## Crystals of three elements: formation energy, band gap, maximum zone-centre phonon frequency without LO shift and minimum optical phonon frequency

Each row of the table is one of 10 crystals of three elements. The columns give the formation energy, band gap, maximum zone-centre phonon frequency without LO shift and minimum optical phonon frequency from LDA calculations. VASP 6.6.1 was used for all of them.

```json
[
  {"crystal": "CuAuSb2 (Cmmm)", "formation energy (eV/atom)": 0.328, "band gap (eV)": 0.000, "max. phonon at Γ, no LO shift (cm⁻¹)": 167.6, "min. optical phonon at Γ (cm⁻¹)": -32},
  {"crystal": "TiTaCo6 (P4/mmm)", "formation energy (eV/atom)": -0.354, "band gap (eV)": 0.000, "max. phonon at Γ, no LO shift (cm⁻¹)": 292.9, "min. optical phonon at Γ (cm⁻¹)": 146},
  {"crystal": "Cd3Te2Se (P3m1)", "formation energy (eV/atom)": -0.401, "band gap (eV)": 0.183, "max. phonon at Γ, no LO shift (cm⁻¹)": 187.3, "min. optical phonon at Γ (cm⁻¹)": 28},
  {"crystal": "GaCuS2 (P4/mmm)", "formation energy (eV/atom)": -0.445, "band gap (eV)": 0.000, "max. phonon at Γ, no LO shift (cm⁻¹)": 328.8, "min. optical phonon at Γ (cm⁻¹)": 68},
  {"crystal": "ZrHfSi2 (Pmmm)", "formation energy (eV/atom)": -0.592, "band gap (eV)": 0.000, "max. phonon at Γ, no LO shift (cm⁻¹)": 358.2, "min. optical phonon at Γ (cm⁻¹)": 94},
  {"crystal": "Zn6WO8 (Fm-3m)", "formation energy (eV/atom)": -1.571, "band gap (eV)": 0.000, "max. phonon at Γ, no LO shift (cm⁻¹)": 598.4, "min. optical phonon at Γ (cm⁻¹)": 46},
  {"crystal": "Sc4InN5 (R-3m)", "formation energy (eV/atom)": -1.841, "band gap (eV)": 0.308, "max. phonon at Γ, no LO shift (cm⁻¹)": 651.1, "min. optical phonon at Γ (cm⁻¹)": 104},
  {"crystal": "Sc2AlN3 (P-3m1)", "formation energy (eV/atom)": -2.027, "band gap (eV)": 0.188, "max. phonon at Γ, no LO shift (cm⁻¹)": 711.6, "min. optical phonon at Γ (cm⁻¹)": 192},
  {"crystal": "MgZnO2 (P4/mmm)", "formation energy (eV/atom)": -2.383, "band gap (eV)": 1.759, "max. phonon at Γ, no LO shift (cm⁻¹)": 516.6, "min. optical phonon at Γ (cm⁻¹)": 189},
  {"crystal": "HfSiO4 (I4_1md)", "formation energy (eV/atom)": -3.389, "band gap (eV)": 3.185, "max. phonon at Γ, no LO shift (cm⁻¹)": 916.5, "min. optical phonon at Γ (cm⁻¹)": -31}
]
```

The 3 crystals that contain oxygen have a mean band gap of 1.648 eV. The others have a mean of 0.097 eV. Look at the formation energy and the band gap side by side. Where the formation energy is higher, the band gap is mostly smaller. An exception appears with Cd3Te2Se and Zn6WO8. Of the two, Cd3Te2Se has the higher formation energy: -0.401 eV/atom versus -1.571 eV/atom. Its band gap, however, is larger: 0.183 eV versus 0.000 eV.

The table lists negative phonon frequencies. By convention, a negative value here marks an imaginary frequency. The structure in this form is therefore not stable.